Elastic constant C11, maximum zone-centre phonon frequency without LO shift and elastic constant C13 across crystals of four elements

The values below are calculated with PET-OMAD-S in UPET and cover the elastic constant C11, maximum zone-centre phonon frequency without LO shift and elastic constant C13 of 8 crystals of four elements.

```
crystal     structure  C11 (GPa)  max. phonon at Γ, no LO shift (cm⁻¹)  C13 (GPa)
CdSnBiAs          R3m         74                                 211.2      19.56
TaNb2WGe4         R3m        194                                 258.7     136.92
MgPb2SeS2        P3m1         87                                 267.8      43.39
HfNbAlC         P-3m1        259                                 625.1      90.57
Zr3VC2N2          R3m        424                                 648.2     161.31
Ti5NbAl2C4       P3m1        317                                 667.0      80.65
TaW2CN2         P-6m2        602                                 685.4     222.44
CaSnB2O6          R-3        257                                1211.7      75.14
```

- CaSnB2O6 has the highest maximum zone-centre phonon frequency without LO shift in the table (1211.7 cm⁻¹), and CdSnBiAs has the lowest maximum zone-centre phonon frequency without LO shift (211.2 cm⁻¹).
- Crystals with a higher elastic constant C11 tend to have a higher maximum zone-centre phonon frequency without LO shift as well, although the trend is not strict.
- Compared with CaSnB2O6, Zr3VC2N2 has a higher elastic constant C11 (424 GPa against 257 GPa) but a lower maximum zone-centre phonon frequency without LO shift (648.2 cm⁻¹ against 1211.7 cm⁻¹), contrary to the trend.
- Close agreement in elastic constant C11, 259 GPa for HfNbAlC and 257 GPa for CaSnB2O6, comes with a clear difference in maximum zone-centre phonon frequency without LO shift, 625.1 cm⁻¹ and 1211.7 cm⁻¹.

Some of these crystals exist only on paper, and calculations of this kind do not tell whether the others can be made.